**Net spin moment per atom and lattice parameter a across crystals of space group I4/mmm that contain lead**

I ran 7 crystals of space group I4/mmm that contain lead through the unnamed plane-wave code at the PBEsol level. The table gives their net spin moment per atom and lattice parameter a. The mean atomic mass follows from the formula alone. The calculations don't give it.

```
crystal        net moment per atom (μB)  mean atomic mass (u)  a (Å)
HoOs2Pb2                           0.71                   192   4.42
BaMnPb2                            0.00                   152   4.57
BaMn2Pb2                           0.00                   132   4.69
YCo2Pb2                            0.26                   124   4.33
Ta2FeRuPb4O12                      0.30                    77   5.63
VPb2O4                             0.14                    76   3.79
Ta2AlRuPb4O12                      0.05                    76   5.61
```

I looked for a relation between lattice parameter a and net spin moment per atom. In this table there isn't a clear one.